**Crystals of two elements: calculated effective hole mass and minimum direct gap**

For 10 crystals of two elements, we calculated the effective hole mass and minimum direct gap with LAK, using VASP, and the results are collected in the table below. The crystal structures used here had been relaxed beforehand with a different method, r2SCAN.

| crystal | hole mass (mₑ) | minimum direct gap (eV) |
|---|---|---|
| TiO2 (C2/m) | 3.754 | 3.58 |
| Y2Se3 (Immm) | 0.435 | 2.43 |
| Ga3Fe (P4_2/mnm) | 1.946 | 1.10 |
| Si11Sn (Cm) | 0.329 | 0.54 |
| SnC (P6_3mc) | 0.257 | 1.45 |
| Si2Sn3 (Cm) | 0.110 | 0.86 |
| Si5Sn3 (Pm) | 0.169 | 0.85 |
| SnS (Pnma) | 0.602 | 1.71 |
| SiC (R3m) | 0.599 | 4.10 |
| HfO2 (P4_2/mnm) | 1.952 | 4.68 |

As a rule, though not without exceptions, a larger minimum direct gap goes along with a larger effective hole mass in this set. Compare Y2Se3 with Ga3Fe. The minimum direct gap is larger for Y2Se3 (2.43 eV against 1.10 eV), but the effective hole mass of Y2Se3 is smaller (0.435 mₑ against 1.946 mₑ).

Si2Sn3 and Si11Sn likewise do not follow the pattern: with a minimum direct gap of 0.86 eV, Si2Sn3 lies above Si11Sn at 0.54 eV, but the effective hole mass of Si2Sn3, 0.110 mₑ, is smaller than the 0.329 mₑ found for Si11Sn. The mean effective hole mass is 0.293 mₑ among the 5 crystals that contain tin and 1.737 mₑ among the rest. Among these crystals, TiO2 has the largest effective hole mass at 3.754 mₑ, while Si2Sn3 has the smallest at 0.110 mₑ.